The table below lists the formation energy, static permittivity and transverse speed of sound of 14 crystals of three elements, calculated with PBE in VASP.

| crystal | structure | formation energy (eV/atom) | static relative permittivity | transverse speed of sound (km/s) |
|---|---|---|---|---|
| Si5SnC6 | P31m | -0.06 | 11.34 | 6.3 |
| AlGaO3 | R32 | -2.40 | 13.62 | 4.7 |
| Si2P2O | Cmc2_1 | -0.80 | 9.76 | 3.9 |
| Al4As3P | P-43m | -0.52 | 11.26 | 3.5 |
| NaNbO3 | R3c | -2.55 | 39.79 | 3.1 |
| BaTiO3 | R3m | -3.10 | 31.47 | 2.7 |
| ZrPtGe | half-Heusler | -1.01 | 21.44 | 2.4 |
| Hf3TiO8 | P-43m | -3.40 | 31.52 | 2.4 |
| Ba2SnO4 | Pbam | -2.26 | 17.35 | 2.4 |
| NaSbO2 | C2/c | -1.52 | 18.60 | 2.0 |
| CsK3Cl4 | Pm-3m | -1.95 | 7.76 | 1.9 |
| In2SeS | Pmn2_1 | -0.49 | 16.16 | 1.7 |
| LiAgCl2 | Pmn2_1 | -1.17 | 6.06 | 1.3 |
| Ag4Br3Cl | Pm-3m | -0.40 | 21.14 | 1.2 |

Reading down the transverse speed of sound column, the highest value is that of Si5SnC6, 6.3 km/s, and the lowest value is that of Ag4Br3Cl, 1.2 km/s. Within this set, the formation energy does not follow the transverse speed of sound in any clear way. Of the crystals in the table, 3 contain chlorine. Their mean transverse speed of sound is 1.5 km/s, against 3.2 km/s for the others.